### Overview of effective electron mass and effective hole mass in crystals that contain gallium

The values of effective electron mass and effective hole mass shown here for 10 crystals that contain gallium come from PBE+D4 calculations carried out in VASP 6.6.1. The column for mean atomic mass is derived from the formula alone and is not a calculated result.

```
crystal	structure	electron mass (mₑ)	hole mass (mₑ)	mean atomic mass (u)
Al2Ga2AsP3	Fmm2	0.343	0.25	45.16
GaP	wurtzite	0.183	0.27	50.35
AlGaIn2S6	P-6m2	0.097	0.91	51.87
Ga3InS4	P3m1	0.182	0.36	56.53
GaInS2	R3m	0.160	0.29	62.17
Ga2SeS	P-6m2	0.159	0.29	62.62
Ga3InSe2S2	P3m1	0.133	0.27	68.26
Ga3InSe4	P3m1	0.093	0.18	79.98
GaInSe3	R3m	0.086	0.69	84.29
Ga3InTe2Se2	P3m1	0.082	0.14	92.14
```

The effective electron mass ranges from 0.082 mₑ for Ga3InTe2Se2 up to 0.343 mₑ for Al2Ga2AsP3. The mean atomic mass and the effective electron mass run roughly against each other in this table, in that a higher mean atomic mass usually comes with a smaller effective electron mass. This does not hold for GaInS2 and AlGaIn2S6. The mean atomic mass of GaInS2 is higher (62.17 u against 51.87 u), but its effective electron mass of 0.160 mₑ is larger than the 0.097 mₑ of AlGaIn2S6. The mean effective electron mass is 0.119 mₑ for the 7 crystals that contain indium and 0.228 mₑ for all the others.

Some of these crystals exist only on paper, and calculations like these do not show which of them can be made.